Values of density and volume per atom for 14 crystals of two elements follow. They were calculated with CHGNet 0.3.0 in the chgnet package. The mean atomic mass column comes from the formula alone.

\begin{tabular}{lrrrr}
\hline
crystal & structure & density (g/cm³) & volume per atom (Å³) & mean atomic mass (u) \\
\hline
CdTe & zinc blende & 5.458 & 36.51 & 120.0 \\
PtBi & NiAs type & 14.227 & 23.58 & 202.0 \\
CuBr & zinc blende & 5.168 & 23.05 & 71.7 \\
Zr2Si & I4/mcm & 5.937 & 19.63 & 70.2 \\
Nb3Si & P4\_2/n & 7.388 & 17.24 & 76.7 \\
SnC & zinc blende & 6.593 & 16.46 & 65.4 \\
Pd2Si & P-62m & 9.139 & 14.59 & 80.3 \\
NiPt & C2/m & 15.818 & 13.32 & 126.9 \\
Ge3N4 & P31c & 5.100 & 12.74 & 39.1 \\
Sc2O3 & R-3 & 3.633 & 12.61 & 27.6 \\
MoO2 & rutile & 5.805 & 12.20 & 42.6 \\
Co3Ir & P6\_3/mmc & 13.195 & 11.61 & 92.3 \\
Ga2O3 & Pna2\_1 & 5.866 & 10.61 & 37.5 \\
MgB2 & P6/mmm & 2.645 & 9.61 & 15.3 \\
\hline
\end{tabular}

NiPt has the highest density (15.818 g/cm³), MgB2 the lowest density (2.645 g/cm³). Mean atomic mass and density tend to rise together. The trend does not hold for CdTe and SnC. CdTe has the higher mean atomic mass, 120.0 u against 65.4 u, but its density is lower, 5.458 g/cm³ against 6.593 g/cm³. Although its atoms are heavier, CdTe is the less dense of the two. Its volume per atom, 36.51 Å³ against 16.46 Å³ for SnC, accounts for this.